Point defects in crystals that contain hafnium and their maximum shift of a host atom, defect formation energy and outward shift of the neighbours

Using MACE at the MACE-MPA-0 level, we obtain the maximum shift of a host atom, defect formation energy and outward shift of the neighbours for 10 point defects in crystals that contain hafnium. The table below summarizes them.

| crystal | crystal structure | defect | max. shift of a host atom (Å) | defect formation energy (eV) | mean outward shift of neighbours (Å) |
|---|---|---|---|---|---|
| Hf2Ti2CN3 | Pmm2 | Hf vacancy (site 1 of 2), cell of 31 atoms | 0.11 | 4.48 | 0.048 |
| ZrHf3O8 | P-42m | Hf vacancy (site 1 of 2), cell of 23 atoms | 0.61 | 16.06 | 0.389 |
| Hf6Ga2Fe | P-62m | Ga-on-Hf antisite (13-fold site), cell of 27 atoms | 0.10 | 0.61 | 0.004 |
| ZrHf5N6 | C2/m | Zr-on-Hf antisite (site 1 of 3), cell of 36 atoms | 0.06 | 0.13 | 0.054 |
| LiYZrHf | P3m1 | Li-on-Zr antisite, cell of 36 atoms | 0.06 | 0.85 | -0.017 |
| Zr3HfO8 | P-42m | Zr vacancy (site 2 of 2), cell of 23 atoms | 0.37 | 15.35 | 0.364 |
| Zr3Hf3CN5 | P2/m | Hf-on-Zr antisite (next to 6 N), cell of 24 atoms | 0.05 | -0.15 | -0.049 |
| Hf3GeO8 | P-4m2 | Ge-on-Hf antisite (site 1 of 2), cell of 24 atoms | 0.17 | 5.29 | -0.170 |
| HfGeO4 | I4_1/a | Ge-on-Hf antisite, cell of 24 atoms | 0.20 | 8.15 | -0.034 |
| ZrHfO4 | I-4m2 | Hf vacancy, cell of 29 atoms | 0.19 | 16.32 | 0.173 |

The defect formation energy spans a range from -0.15 eV for the Hf-on-Zr antisite in Zr3Hf3CN5 to 16.32 eV for the Hf vacancy in ZrHfO4. On the whole, the defect formation energy grows with the maximum shift of a host atom, although the trend admits exceptions. The Zr vacancy in Zr3HfO8 and the Hf vacancy in ZrHfO4 depart from the trend. With a maximum shift of a host atom of 0.37 Å, the Zr vacancy in Zr3HfO8 exceeds the Hf vacancy in ZrHfO4 (0.19 Å), yet the defect formation energy of the Zr vacancy in Zr3HfO8, 15.35 eV, is lower than that of the Hf vacancy in ZrHfO4, 16.32 eV. The 5 crystals that contain oxygen have a mean defect formation energy of 12.23 eV, the others one of 1.18 eV.

Throughout, the defects are neutral, and the pure elements serve as the reference for the atoms that are exchanged.